**Results for crystals of space group R3m: elastic constant C44 and longitudinal speed of sound**

For 9 crystals of space group R3m we calculated elastic constant C44 and longitudinal speed of sound with MACE-MPA-0, using MACE, and collected the results in the table.

| crystal | C44 (GPa) | longitudinal speed of sound (km/s) |
|---|---|---|
| NbSi6C7 | 108.87 | 10.100 |
| Al5As2P2N | 32.94 | 6.263 |
| Ga5As4P | 32.21 | 4.900 |
| Ge9Pb | 25.65 | 4.252 |
| Al2In3As3P2 | 22.47 | 4.797 |
| Zn3CdSe2S2 | 19.64 | 4.327 |
| YTlSeS | 19.37 | 3.314 |
| SiPb3 | 4.40 | 2.372 |
| RbLuAsI | 3.19 | 2.109 |

No crystal here exceeds the longitudinal speed of sound of NbSi6C7, which is 10.100 km/s, and none falls below that of RbLuAsI, which is 2.109 km/s. Crystals with a higher longitudinal speed of sound mostly have a higher elastic constant C44 as well. An exception appears with Al2In3As3P2 (longitudinal speed of sound 4.797 km/s, elastic constant C44 22.47 GPa) and Ge9Pb (longitudinal speed of sound 4.252 km/s, elastic constant C44 25.65 GPa): the crystal with the higher longitudinal speed of sound, Al2In3As3P2, has the lower elastic constant C44.